For 12 crystals of space group P-42m, the band gap and formation energy were obtained from PBEsol calculations carried out in GPAW, and the results are compiled below. The mean atomic mass is not a calculated result but follows directly from the chemical formula.

| crystal | band gap (eV) | formation energy (eV/atom) | mean atomic mass (u) |
|---|---|---|---|
| Zn5CdSb4 | 0.0 | 0.178 | 92.64 |
| Zn5CdAs4 | 0.0 | 0.089 | 73.90 |
| SiGeSn2Te8 | 0.0 | 0.058 | 113.24 |
| Zn5CdP4 | 0.0 | 0.048 | 56.32 |
| Ag2AuAsS4 | 0.0 | 0.005 | 76.98 |
| Mg3Cd3Sb4 | 0.0 | -0.038 | 89.72 |
| Mg2CdCu3P4 | 0.0 | -0.098 | 47.56 |
| Mg3Cd3As4 | 0.0 | -0.155 | 70.98 |
| YTi2AlN4 | 0.0 | -1.314 | 33.46 |
| Y2TiAlN4 | 0.0 | -1.339 | 38.59 |
| Zr2HfTiS8 | 0.6 | -1.340 | 55.44 |
| Mn3CuF8 | 0.0 | -1.953 | 31.70 |

In most cases, the formation energy is higher where the mean atomic mass is higher. An exception is provided by Mg3Cd3Sb4 and Zn5CdAs4: Mg3Cd3Sb4 has the higher mean atomic mass (89.72 u against 73.90 u), yet its formation energy is lower (-0.038 eV/atom against 0.089 eV/atom). The highest formation energy is found for Zn5CdSb4 (0.178 eV/atom), the lowest for Mn3CuF8 (-1.953 eV/atom).